The table lists the mean nearest-neighbour distance and surface energy of 9 films that contain palladium. All values were calculated with SevenNet-l3i5 in SevenNet 0.13.0.

```
crystal,crystal structure,film,mean nearest-neighbour distance (Å),surface energy (J/m²)
Co3Pd(100),Imm2,3.9 Å,2.35,2.1
Ni2Pd3PtSi3(010),Amm2,10.6 Å,2.36,1.5
Pd3Pt2(010),Immm,7.9 Å,2.73,1.4
Ag2Pd7(10-11),P-31m,10.6 Å,2.72,1.3
Cu3Pd(111),Cu3Au type,6.4 Å,2.58,1.2
PdPtSi2(010),P2_1/m,7.1 Å,2.40,1.2
BaPd2As2(100),I4/mmm,6.7 Å,2.70,0.5
PdF2(001),rutile,8.7 Å,2.06,0.5
PdSe2(010),Pa-3,12.5 Å,2.49,0.1
```

In this table, the mean nearest-neighbour distance and the surface energy show no clear relation. The surface energy is highest for Co3Pd(100), with 2.1 J/m². It is lowest for PdSe2(010), with 0.1 J/m².